Minimum direct gaps of crystals of space group P4/mmm

Using SIESTA, I obtained the minimum direct gaps of 11 crystals of space group P4/mmm at the RPBE level. These calculated values are listed in the table. I took the crystal structures from earlier relaxations performed with PBEsol. The mean atomic mass column requires no calculation, as it is determined by the formula of each crystal.

| crystal | minimum direct gap (eV) | mean atomic mass (u) |
|---|---|---|
| Sr2ZrHfO6 | 3.792 | 54.09 |
| Sr2HfSnO6 | 3.738 | 56.84 |
| NaLaTi2O6 | 2.220 | 35.36 |
| Sr2HfTiO6 | 2.187 | 49.76 |
| Ba2TiSnO6 | 2.126 | 53.72 |
| Ba2HfTiO6 | 2.037 | 59.70 |
| ZrHfSn2O6 | 1.810 | 60.31 |
| Sr2TaAlO6 | 1.707 | 47.92 |
| HfTiPb2O6 | 1.676 | 73.68 |
| SrCaSn2O6 | 1.526 | 46.11 |
| HfTiSn2O6 | 1.129 | 55.98 |

Of the crystals in the table, Sr2ZrHfO6 has the largest minimum direct gap, 3.792 eV, and HfTiSn2O6 has the smallest, 1.129 eV. I see no systematic connection between the minimum direct gap and the mean atomic mass in these data. A similar mean atomic mass does not imply a similar minimum direct gap here. The mean atomic mass of Sr2HfSnO6 is 56.84 u and that of HfTiSn2O6 is 55.98 u, but their minimum direct gaps are 3.738 eV and 1.129 eV. Averaged over the 5 crystals that contain strontium, the minimum direct gap is 2.590 eV. For the other crystals the mean is 1.833 eV.